# Calculated maximum atomic spin moment and density of states near the Fermi level, crystals that contain barium

For 11 crystals that contain barium I ran PBEsol calculations in SIESTA. The table gives the resulting maximum atomic spin moment and density of states near the Fermi level. All structures had been relaxed with r2SCAN first.

| crystal | max. spin moment of an atom (μB) | DOS within 0.2 eV of the Fermi level (states/eV per atom) |
|---|---|---|
| Ba2CoMoO6 (Fm-3m) | 2.6 | 0.443 |
| Ba2Fe2Se2Cl2O (I4/mmm) | 3.5 | 0.399 |
| Ba2TaRuO6 (Fm-3m) | 0.7 | 0.371 |
| Ba2ZrRuO6 (P4/mmm) | 1.3 | 0.355 |
| Ba2Fe2H2Se2O (I4/mmm) | 3.5 | 0.345 |
| Ba2Fe2Se2OF2 (I4/mmm) | 3.5 | 0.337 |
| Ba2TaRuO6 (P4/mmm) | 0.6 | 0.334 |
| Ba2AlOsO6 (Fm-3m) | 1.5 | 0.309 |
| Ba2MnMoO6 (Fm-3m) | 4.2 | 0.216 |
| Ba2FeMoO6 (Fm-3m) | 3.7 | 0.188 |
| Ba2FeBiO6 (Fm-3m) | 2.5 | 0.144 |

The density of states near the Fermi level ranges from 0.144 states/eV per atom for Ba2FeBiO6 to 0.443 states/eV per atom for Ba2CoMoO6. I find no clear relation between the density of states near the Fermi level and the maximum atomic spin moment in this table. For Ba2Fe2Se2OF2 and Ba2TaRuO6 (P4/mmm) the density of states near the Fermi level is almost equal (0.337 states/eV per atom, 0.334 states/eV per atom). Their maximum atomic spin moments differ clearly, 3.5 μB and 0.6 μB.